Using MACE-MPA-0 as implemented in MACE, the density and volume per atom were computed for 18 crystals that contain nickel. The table summarizes these values. The mean atomic mass needs no calculation, since it is determined by the formula of each crystal.

| crystal | structure | density (g/cm³) | mean atomic mass (u) | volume per atom (Å³) |
|---|---|---|---|---|
| Mn2NiCuSb2 | P-4m2 | 7.28 | 79.3 | 18.09 |
| Ni3Ag2Sn2 | Cm | 8.68 | 89.9 | 17.20 |
| NiRuGe2 | Pmc2_1 | 8.80 | 76.3 | 14.40 |
| ZrAlNi2 | Heusler | 6.80 | 58.9 | 14.39 |
| NiPdSiGe | Pmn2_1 | 7.77 | 66.5 | 14.20 |
| Ba2YNi4O8 | Cmmm | 5.77 | 48.4 | 13.94 |
| Co3NiRuSi10 | Cm | 5.07 | 41.2 | 13.48 |
| TiNi3Si3Ge | Pm | 5.92 | 47.6 | 13.35 |
| Al3CoNi | Imm2 | 5.00 | 39.7 | 13.18 |
| Ni2CuRu2 | C2/m | 10.20 | 76.6 | 12.47 |
| NiSbO3 | R3 | 6.23 | 45.7 | 12.17 |
| Fe2CoNi4Pd | C2/m | 8.94 | 64.0 | 11.89 |
| Ni8Si3Ge | Imm2 | 7.73 | 52.2 | 11.21 |
| Ni6SiGe | P4/mmm | 8.47 | 56.6 | 11.10 |
| ErNi2B2C | I4/mmm | 8.21 | 53.0 | 10.73 |
| MnNiO2 | I4_1/amd | 5.70 | 36.4 | 10.61 |
| Fe2Ni2N | P4/mmm | 7.71 | 48.6 | 10.47 |
| CoNiO3 | R3c | 5.93 | 33.1 | 9.27 |

As a rule, though not without exceptions, the crystals whose density is higher are also those whose mean atomic mass is higher. Not every pair follows this rule. With 8.47 g/cm³ against 7.28 g/cm³, Ni6SiGe has a higher density than Mn2NiCuSb2, but its mean atomic mass is lower: 56.6 u compared with 79.3 u. Despite its heavier atoms, Mn2NiCuSb2 has the lower density. Each atom of Mn2NiCuSb2 takes up 18.09 Å³, while each atom of Ni6SiGe takes up 11.10 Å³, and this difference accounts for the result. Ni8Si3Ge also departs from the tendency. Its density of 7.73 g/cm³ is higher than the 6.80 g/cm³ of ZrAlNi2, yet its mean atomic mass, 52.2 u, is lower than that of ZrAlNi2, which is 58.9 u. Density depends on both atomic mass and volume per atom. For ZrAlNi2, the volume per atom of 14.39 Å³, compared with 11.21 Å³ for Ni8Si3Ge, more than offsets its heavier atoms, so ZrAlNi2 is the less dense crystal. Averaged over the 4 crystals that contain oxygen, the density is 5.91 g/cm³. For the remaining crystals the mean is 7.61 g/cm³.